PBEsol calculations in SIESTA 5.4.2 supplied the minimum direct gap and volume per atom of the 19 crystals that contain cadmium in the following table.

```
crystal       structure  minimum direct gap (eV)  volume per atom (Å³)
ZrCdB2O6            R-3                      4.3                  10.9
CdPbF4             R-3m                      3.8                  15.1
Sr2CdWO6           Imm2                      3.1                  13.9
Sc4ZnCdO8         F-43m                      3.1                  12.4
HfCdO3             C2/m                      2.9                  13.5
Be4CdSe4S          Imm2                      2.8                  18.1
K2CdPbCl6        P4/mmm                      2.3                  31.1
MgGa4CdO8         F-43m                      2.2                  11.2
Mg2CdSe2S        Cmc2_1                      2.1                  26.0
MgZn2CdS4            Pm                      2.1                  21.3
CdP2             Pna2_1                      1.8                  22.7
MgCdSe2           I-42d                      1.6                  27.2
MgCdTe2            P3m1                      1.4                  34.2
ZnCdSeS      I2_12_12_1                      1.2                  24.0
Mg2Zn5CdSe8         R3m                      1.1                  24.5
CdTe             P6_3mc                      0.8                  33.9
CdSiAs2           I-42d                      0.7                  23.8
Cd2SnPb2Se5         R3m                      0.3                  25.8
NaCdP            P6_3mc                      0.2                  25.0
```

The volume per atom and the minimum direct gap broadly run against each other: crystals whose volume per atom is larger mostly have a smaller minimum direct gap. An exception is K2CdPbCl6: its volume per atom is larger than that of CdSiAs2 (31.1 Å³ against 23.8 Å³), yet its minimum direct gap is larger (2.3 eV against 0.7 eV). With nearly equal volume per atom, 26.0 Å³ for Mg2CdSe2S and 25.8 Å³ for Cd2SnPb2Se5, the two crystals differ clearly in minimum direct gap: 2.1 eV against 0.3 eV.